## Oxygen vacancies in crystals that contain oxygen: maximum gap near the Fermi level and maximum shift of a host atom

Listed are 13 oxygen vacancies in crystals that contain oxygen with their maximum gap near the Fermi level and maximum shift of a host atom, as calculated with r2SCAN in the unnamed plane-wave code.

| crystal | crystal structure | defect | max. gap near the Fermi level (eV) | max. shift of a host atom (Å) |
|---|---|---|---|---|
| Ba3Zr2O7 | I4/mmm | O vacancy (site 2 of 3), cell of 23 atoms | 2.83 | 0.04 |
| Zn4SiGeO8 | I-4 | O vacancy (next to 1 Si), cell of 41 atoms | 2.73 | 0.34 |
| Zr2HfTiO8 | C222 | O vacancy (next to 1 Ti and 2 Zr), cell of 35 atoms | 2.72 | 0.10 |
| Si2GeSnO8 | Imm2 | O vacancy (site 3 of 4), cell of 35 atoms | 2.68 | 0.46 |
| Ba3MgTaNbO9 | P3m1 | O vacancy (next to 1 Mg and 1 Ta), cell of 29 atoms | 2.63 | 0.12 |
| Sc2AlInO6 | R3 | O vacancy (site 1 of 2), cell of 39 atoms | 2.39 | 0.30 |
| Ti2SnPb3O9 | Cm | O vacancy (site 2 of 6), cell of 44 atoms | 2.36 | 0.47 |
| Mg2ZnCdO4 | Pmm2 | O vacancy (site 1 of 4), cell of 31 atoms | 2.00 | 0.31 |
| Ti3PbO8 | Cmmm | O vacancy (next to 1 Pb and 2 Ti), cell of 23 atoms | 1.97 | 0.86 |
| NaInW2O8 | P2 | O vacancy (site 3 of 4), cell of 23 atoms | 1.81 | 0.73 |
| Mg2Zn5O7 | R3m | O vacancy (site 3 of 7), cell of 41 atoms | 1.73 | 0.29 |
| SnO2 | P4_2/mnm | O vacancy, cell of 23 atoms | 1.52 | 0.08 |
| ZnO | rock salt | O vacancy, cell of 53 atoms | 1.15 | 0.07 |

Of the crystals listed, the O vacancy in Ti3PbO8 has the largest maximum shift of a host atom (0.86 Å) and the O vacancy in Ba3Zr2O7 the smallest maximum shift of a host atom (0.04 Å). Across these crystals, the maximum gap near the Fermi level gives no clear indication of the maximum shift of a host atom.